# Calculated surface energy and work function of films with (001) faces

The following table gives calculated values for the surface energy and work function of 17 films with (001) faces. All values come from r2SCAN calculations performed in VASP.

```
crystal        crystal structure    film  surface energy (J/m²)  work function (eV)
ThPd(001)                   Pnma   8.7 Å                   1.45                3.03
ZrTi2N3(001)                Immm  13.8 Å                   3.02                3.19
Cd(001)                   I4/mmm   4.3 Å                   0.78                3.84
YAs(001)               rock salt  11.5 Å                   0.74                3.89
TiTa2C3(001)                Immm   4.7 Å                   4.08                4.14
VC(001)                rock salt  10.3 Å                   1.38                4.23
PaC2(001)                 I4/mmm   9.1 Å                   1.65                4.36
Ni3Sn4(001)                 C2/m  15.0 Å                   0.99                4.37
Cu6Ag(001)                  C2/m   5.7 Å                   1.91                4.37
RuO2(001)                 rutile   7.7 Å                   2.05                4.41
AuSnSb(001)                P2_13  10.0 Å                   0.44                4.45
Ni2SiGe(001)              P2_1/m   5.7 Å                   1.49                4.49
RhSb2(001)                P2_1/c   9.0 Å                   0.94                4.63
TaNiB2(001)                 Pnma  12.2 Å                   3.13                4.85
NiAs2(001)                  Pnnm   5.4 Å                   1.21                5.01
HfCo4Ge6(001)              I-42m  12.8 Å                   1.32                5.07
CuS2(001)                   Pa-3  11.4 Å                   0.30                5.30
```

The work function and the surface energy show no evident connection across these crystals. Although the work function of RuO2(001) (4.41 eV) is close to that of AuSnSb(001) (4.45 eV), the two differ markedly in surface energy, with 2.05 J/m² and 0.44 J/m².